ABINIT 10.8.3 was used with LDA to calculate the band gaps of 9 crystals of space group Cm. The table gives the results. All structures had first been relaxed with PBE+D3(BJ). Unlike the other columns, the mean atomic mass is fixed by the formula. It was not calculated.

| crystal | mean atomic mass (u) | band gap (eV) |
|---|---|---|
| ZrHfSe2S2 | 81.96 | 0.344 |
| ReMo2S6 | 63.39 | 0.000 |
| ReMoS4 | 68.40 | 0.000 |
| ReWMoS6 | 73.15 | 0.000 |
| WMo2S6 | 63.12 | 0.759 |
| NbWS4 | 67.50 | 0.000 |
| WMoS4 | 68.01 | 0.753 |
| AlInS3 | 47.60 | 0.968 |
| WMoO4 | 57.30 | 0.774 |

In most pairs of crystals, the one with the higher mean atomic mass has the smaller band gap. Check ZrHfSe2S2 and ReMo2S6 for yourself. ZrHfSe2S2 has the higher mean atomic mass (81.96 u, against 63.39 u for ReMo2S6), yet its band gap (0.344 eV) is larger than that of ReMo2S6 (0.000 eV). With 63.39 u and 63.12 u, the mean atomic mass of ReMo2S6 and WMo2S6 is nearly the same. The band gap of ReMo2S6 is 0.000 eV, that of WMo2S6 is 0.759 eV.